## Crystals of space group P3m1 that contain selenium and their band gap and lattice parameter a

We report the band gap and lattice parameter a of 17 crystals of space group P3m1 that contain selenium. The values were obtained from r2SCAN+D4 calculations in the unnamed code.

\begin{tabular}{lrr}
\hline
crystal & band gap (eV) & a (Å) \\
\hline
Li2Ga2Se3S & 0.00 & 3.7233 \\
Ga3InTeSe3 & 0.28 & 3.8920 \\
Cd5HgTe4Se2 & 0.43 & 4.5214 \\
BeCd5Te4Se2 & 0.74 & 4.3963 \\
ZnCd5Te4Se2 & 0.77 & 4.4580 \\
MgCd5Te4Se2 & 0.93 & 4.5083 \\
GaInSeS & 1.07 & 3.8012 \\
Ga3InSe4 & 1.17 & 3.8203 \\
AlGaTeSe & 1.19 & 3.9201 \\
Cd4SeS3 & 1.21 & 4.1871 \\
Al4Te2SeS & 1.36 & 3.8758 \\
Zn5CdSe6 & 1.50 & 4.0289 \\
MgZn4CdSe6 & 1.73 & 4.0616 \\
Mg3Zn2CdSe6 & 1.90 & 4.1432 \\
Mg4ZnCdSe6 & 2.13 & 4.1835 \\
Zn4SeS3 & 2.18 & 3.8418 \\
Mg5CdSe6 & 2.42 & 4.2279 \\
\hline
\end{tabular}

No consistent trend connects the lattice parameter a with the band gap in this table. A mean lattice parameter a of 4.2716 Å is found for the 10 crystals that contain cadmium, while the other crystals average 3.8392 Å.